For 6 crystals of space group P-6m2, we calculated effective electron mass, shear modulus and Poisson's ratio with LDA as implemented in GPAW, and the results are collected below. The mean atomic mass column is not a result of the calculations but follows from the formula.

| crystal | electron mass (mₑ) | mean atomic mass (u) | shear modulus (GPa) | Poisson's ratio |
|---|---|---|---|---|
| NaNbSeS | 0.5 | 56.7 | 51.6 | 0.2394 |
| BP | 0.3 | 20.9 | 47.9 | 0.2329 |
| SrLiAs | 0.8 | 56.5 | 31.1 | 0.2196 |
| WMoSe4 | 0.5 | 99.3 | 42.4 | 0.1952 |
| WSeS | 0.5 | 98.3 | 46.7 | 0.1905 |
| WMoTe4 | 0.4 | 131.7 | 38.7 | 0.1713 |

The Poisson's ratio runs from 0.1713 for WMoTe4 up to 0.2394 for NaNbSeS. If you compare crystals two at a time, the one with the higher mean atomic mass mostly has the lower Poisson's ratio.

Look at NaNbSeS and BP to see that the rule is not strict: NaNbSeS has a higher mean atomic mass (56.7 u against 20.9 u), but a higher Poisson's ratio (0.2394 against 0.2329). Averaged over the 3 crystals that contain tungsten, the Poisson's ratio is 0.1857, compared with 0.2306 for the rest.